Below are the band gaps of 8 crystals of space group P6_3cm. None of these numbers are measured. They come from PBEsol calculations done in VASP. The mean atomic mass is listed for reference. It is fixed by the formula rather than computed.

| crystal | mean atomic mass (u) | band gap (eV) |
|---|---|---|
| ScGaO3 | 32.54 | 3.276 |
| Li8SiO6 | 11.97 | 4.570 |
| Ag3As | 99.63 | 0.000 |
| Li8TiO6 | 13.29 | 4.101 |
| YGaO3 | 41.33 | 3.050 |
| Li8SnO6 | 18.01 | 2.321 |
| LuGaO3 | 58.54 | 2.734 |
| Li8GeO6 | 14.94 | 3.617 |

On the whole, the mean atomic mass goes down as the band gap goes up: where the band gap is larger, the mean atomic mass is usually lower. The trend does not hold everywhere. YGaO3 has a larger band gap than Li8SnO6 (3.050 eV vs. 2.321 eV), and still its mean atomic mass (41.33 u) is higher than that of Li8SnO6 (18.01 u). The mean band gap is 3.652 eV for the 4 crystals that contain lithium and 2.265 eV for all the others.